We report the density of states near the Fermi level, distance to the site's neighbours and change in volume per atom of 11 point defects in crystals that contain aluminium. The values were obtained from PBE calculations in CP2K 2026.2.

```json
[
  {"crystal": "TiNbAlC", "crystal structure": "P-3m1", "defect": "25% N", "DOS within 0.4 eV of the Fermi level (states/eV per atom)": 0.37, "mean distance to neighbours (Å)": 2.1946, "change in volume (%)": -1.04},
  {"crystal": "AlIn5Sb4N2", "crystal structure": "Pm", "defect": "10% Ge", "DOS within 0.4 eV of the Fermi level (states/eV per atom)": 0.23, "mean distance to neighbours (Å)": 1.9645, "change in volume (%)": -0.72},
  {"crystal": "Ti2Al5", "crystal structure": "R-3m", "defect": "5% Si", "DOS within 0.4 eV of the Fermi level (states/eV per atom)": 0.65, "mean distance to neighbours (Å)": 2.8594, "change in volume (%)": -0.72},
  {"crystal": "Al10WMo", "crystal structure": "P312", "defect": "Ga-doped, cell of 36 atoms", "DOS within 0.4 eV of the Fermi level (states/eV per atom)": 0.19, "mean distance to neighbours (Å)": 2.8106, "change in volume (%)": 0.18},
  {"crystal": "TiAlPdAs", "crystal structure": "Pmn2_1", "defect": "12.5% Zn", "DOS within 0.4 eV of the Fermi level (states/eV per atom)": 0.72, "mean distance to neighbours (Å)": 2.8675, "change in volume (%)": 0.39},
  {"crystal": "Al3Ni5", "crystal structure": "Cmmm", "defect": "10% Cu, −2% biaxial strain in the (001) plane", "DOS within 0.4 eV of the Fermi level (states/eV per atom)": 0.50, "mean distance to neighbours (Å)": 2.5783, "change in volume (%)": 0.73},
  {"crystal": "TiAl4Cu", "crystal structure": "Cmmm", "defect": "Li-doped, cell of 24 atoms", "DOS within 0.4 eV of the Fermi level (states/eV per atom)": 0.50, "mean distance to neighbours (Å)": 2.6645, "change in volume (%)": 1.03},
  {"crystal": "AlCo", "crystal structure": "CsCl type", "defect": "6.25% Ru", "DOS within 0.4 eV of the Fermi level (states/eV per atom)": 0.41, "mean distance to neighbours (Å)": 2.5059, "change in volume (%)": 1.23},
  {"crystal": "Al4CuIr", "crystal structure": "I422", "defect": "Ga-doped, cell of 24 atoms", "DOS within 0.4 eV of the Fermi level (states/eV per atom)": 0.39, "mean distance to neighbours (Å)": 2.6679, "change in volume (%)": 1.53},
  {"crystal": "Ta3AlC2", "crystal structure": "P6_3/mmc", "defect": "25% Cd", "DOS within 0.4 eV of the Fermi level (states/eV per atom)": 0.28, "mean distance to neighbours (Å)": 3.0935, "change in volume (%)": 1.66},
  {"crystal": "SrAlSi", "crystal structure": "P-6m2", "defect": "Bi-doped, cell of 24 atoms", "DOS within 0.4 eV of the Fermi level (states/eV per atom)": 0.40, "mean distance to neighbours (Å)": 2.7246, "change in volume (%)": 3.06}
]
```

For these crystals, knowing the density of states near the Fermi level says little about the distance to the site's neighbours. For the 4 crystals that contain titanium, the mean density of states near the Fermi level is 0.56 states/eV per atom. The remaining crystals average 0.34 states/eV per atom. The density of states near the Fermi level is highest for TiAlPdAs with 12.5% Zn and lowest for Ga-doped Al10WMo.